For 9 crystals that contain hafnium, the Poisson's ratio, shear modulus, bulk modulus and mean nearest-neighbour distance were calculated with optB88-vdW, using CP2K, and are collected in the table below.

```
crystal    structure  Poisson's ratio  shear modulus (GPa)  bulk modulus (GPa)  mean nearest-neighbour distance (Å)
HfTiCN        P4/mmm             0.20                197.2              259.89                                2.210
HfTiC2        P4/mmm             0.20                179.8              239.11                                2.249
Hf3Te5Se          R3             0.23                 19.1               28.75                                2.810
HfGeN2          R-3m             0.24                100.3              160.01                                2.285
ZrHfCN          P3m1             0.25                148.8              242.26                                2.295
HfPtS4          P2/m             0.26                 23.0               39.87                                2.470
HfPtSe2S2         Pm             0.27                 22.1               39.85                                2.500
ZrHfCl8           P2             0.27                  9.1               16.61                                2.394
Cs2HfI6        Fm-3m             0.28                  7.0               13.45                                3.147
```

No crystal in the table has a mean nearest-neighbour distance above that of Cs2HfI6, which is 3.147 Å, and none has one below that of HfTiCN, which is 2.210 Å. The shear modulus mostly runs against the mean nearest-neighbour distance: crystals with a larger mean nearest-neighbour distance generally show a lower shear modulus. The trend does not hold for HfPtSe2S2 and ZrHfCl8. Although HfPtSe2S2 has the larger mean nearest-neighbour distance, 2.500 Å compared with 2.394 Å, its shear modulus of 22.1 GPa is higher than that of ZrHfCl8, 9.1 GPa.